This table brings together the net spin moment per atom and volume per atom of 11 crystals that contain arsenic. The numbers come from calculations with PBE+U in VASP 6.6.1. Not every crystal here is known to be makeable. Calculations of this kind can't settle that, and some exist only on paper.

```
crystal,structure,net moment per atom (μB),volume per atom (Å³)
EuNiAs,P6_3/mmc,2.32,21.2
GdAuAs2,Cmce,0.00,21.1
GdIr4As6,C2/c,0.64,19.2
RbFeAsO4,Pna2_1,0.57,18.2
Cr3As2O8,P2_1/c,0.31,13.7
Ca2VAsO6,Cmc2_1,0.00,13.6
BaNi2As2O8,R-3,0.00,13.4
NaMnAsO4,Pnma,0.00,13.4
Mn2CrAsO7,Cm,1.00,12.7
VNiAsO5,C2/c,0.50,12.2
Cr2CdAs2O10,Fddd,0.27,12.1
```

A nearly equal volume per atom, 21.2 Å³ for EuNiAs and 21.1 Å³ for GdAuAs2, does not mean a similar net spin moment per atom: here it is 2.32 μB against 0.00 μB. There is no clear link between the volume per atom and the net spin moment per atom in these results. The 8 crystals that contain oxygen have a mean net spin moment per atom of 0.33 μB, compared with 0.99 μB for the rest.